The table below lists the gap between filled and empty levels, outward shift of the neighbours and defect formation energy of 8 tellurium vacancies. I calculated all values with rVV10 in the unnamed code.

```
crystal	crystal structure	defect	gap between filled and empty levels (eV)	mean outward shift of neighbours (Å)	defect formation energy (eV)
Mo4Te5S3	Cm	Te vacancy (site 2 of 5), cell of 23 atoms	0.00	-0.075	2.48
Ge4SnTe4Se	R3m	Te vacancy (site 2 of 4), cell of 29 atoms	0.00	-0.307	2.43
Mo2Te3Se	P3m1	Te vacancy (site 3 of 3), cell of 23 atoms	0.00	-0.049	2.60
ScGe2SbTe5	P3m1	Te vacancy (next to 6 Ge), cell of 35 atoms	0.26	-0.080	2.37
GeBi2Te4	R3m	Te vacancy (next to 3 Bi), cell of 27 atoms	0.32	-0.130	1.56
W4Te7Se	P3m1	Te vacancy (site 6 of 7), cell of 35 atoms	0.37	-0.255	2.46
GeBi4Te7	P-3m1	Te vacancy (site 1 of 4), cell of 35 atoms	0.42	-0.201	1.67
Sc2Ge2Te5	P-3m1	Te vacancy (next to 3 Ge and 3 Sc), cell of 35 atoms	0.46	-0.191	2.28
```

As a rule, where the defect formation energy is higher, the gap between filled and empty levels is smaller. Not every pair fits. The gap between filled and empty levels of the Te vacancy in W4Te7Se is larger than that of the Te vacancy in ScGe2SbTe5 (0.37 eV against 0.26 eV), although the defect formation energy of the Te vacancy in W4Te7Se is higher (2.46 eV against 2.37 eV). A similar defect formation energy does not guarantee a similar gap between filled and empty levels. For the Te vacancy in Ge4SnTe4Se I get 2.43 eV and 0.00 eV, for the Te vacancy in W4Te7Se 2.46 eV and 0.37 eV.

I treat the defects as neutral and take the pure elements as the source and sink for exchanged atoms.